**Point defects in crystals that contain boron: defect formation energy and maximum atomic spin moment**

The defect formation energy and maximum atomic spin moment given here for 15 point defects in crystals that contain boron were obtained by calculation, using PBEsol as implemented in GPAW.

| crystal | crystal structure | defect | defect formation energy (eV) | max. spin moment of an atom (μB) |
|---|---|---|---|---|
| BAs | zinc blende | As vacancy, cell of 31 atoms | 5.8 | 0.040 |
| GaBSbAs | R3m | Sb vacancy, cell of 27 atoms | 3.9 | 0.041 |
| NaBH4 | P4_2/nmc | Na vacancy, cell of 23 atoms | 4.3 | 0.074 |
| BN | Cmc2_1 | N vacancy, −3% biaxial strain in the (10-10) plane, cell of 31 atoms | 7.6 | 0.089 |
| B3SbAsP | P3m1 | As vacancy, cell of 23 atoms | 4.0 | 0.127 |
| B2PN | P3m1 | P vacancy, cell of 35 atoms | 2.4 | 0.135 |
| AlB5N6 | R3 | N vacancy (site 1 of 4), cell of 47 atoms | 7.0 | 0.135 |
| Mg3B2O6 | Pnnm | Mg vacancy (site 1 of 2), cell of 43 atoms | 9.5 | 0.149 |
| B2AsP | P-4m2 | H interstitial, cell of 33 atoms | 2.2 | 0.168 |
| CeB6 | Pm-3m | Ce vacancy, cell of 27 atoms | 1.2 | 0.571 |
| NbFeB | P-62m | Fe vacancy, cell of 26 atoms | 2.4 | 0.891 |
| Al2FeB6 | C2/m | B-on-Al antisite, cell of 27 atoms | 2.1 | 1.722 |
| Fe3CoB4 | Amm2 | B vacancy (site 1 of 3), cell of 23 atoms | 1.4 | 1.901 |
| MnB2 | P6/mmm | H interstitial, cell of 25 atoms | 2.0 | 2.117 |
| FeBO3 | R-3c | B-on-Fe antisite, cell of 40 atoms | -0.3 | 3.825 |

Crystals with a higher defect formation energy mostly have a smaller maximum atomic spin moment, though not in every case. The Mg vacancy in Mg3B2O6 and the Sb vacancy in GaBSbAs go against this tendency. The defect formation energy of the Mg vacancy in Mg3B2O6 (9.5 eV) is higher than that of the Sb vacancy in GaBSbAs (3.9 eV), yet its maximum atomic spin moment (0.149 μB) is larger than the maximum atomic spin moment of the Sb vacancy in GaBSbAs (0.041 μB). Among the crystals, 4 contain iron. Their mean defect formation energy is 1.4 eV, compared with 4.5 eV for the others. Defect energies are given for neutral defects, with atoms exchanged with the pure elements.